The table below lists the elastic constant C13, elastic constant C12 and minimum optical phonon frequency of 9 crystals of three elements, all calculated with SevenNet-0 in SevenNet.

| crystal | C13 (GPa) | C12 (GPa) | min. optical phonon at Γ (cm⁻¹) |
|---|---|---|---|
| Ga2SeO2 (I4/mmm) | 59 | 138.62 | -131.1 |
| NbSi5C6 (P3m1) | 117 | 137.05 | 80.7 |
| Hf3Ge3N8 (P-6) | 96 | 136.45 | 65.7 |
| NiPdPb (P4/nmm) | 105 | 98.31 | 46.5 |
| NaPd4Sb2 (R-3m) | 35 | 89.59 | 45.0 |
| TaSiC2 (P-4m2) | 129 | 63.29 | 174.8 |
| HfSi4Ge5 (I-4m2) | 71 | 55.19 | 24.4 |
| In6AsP5 (P3m1) | 35 | 39.87 | 32.8 |
| PtGeF6 (R-3m) | 29 | 8.22 | -142.3 |

The minimum optical phonon frequency spans the range from -142.3 cm⁻¹ for PtGeF6 to 174.8 cm⁻¹ for TaSiC2. The elastic constant C13 and the minimum optical phonon frequency move together for most of these crystals, a higher elastic constant C13 generally coming with a higher minimum optical phonon frequency. The trend is not without exceptions. The elastic constant C13 of HfSi4Ge5 is higher than that of NaPd4Sb2, 71 GPa compared with 35 GPa, but the minimum optical phonon frequency of HfSi4Ge5 is lower: 24.4 cm⁻¹ against 45.0 cm⁻¹. Those 3 crystals that contain silicon come out at 93.3 cm⁻¹ for the mean minimum optical phonon frequency, and the remaining crystals at -13.9 cm⁻¹. The phonon frequencies are tabulated below. By convention, imaginary frequencies are given as negative numbers, and any such value indicates that the structure is unstable in this arrangement.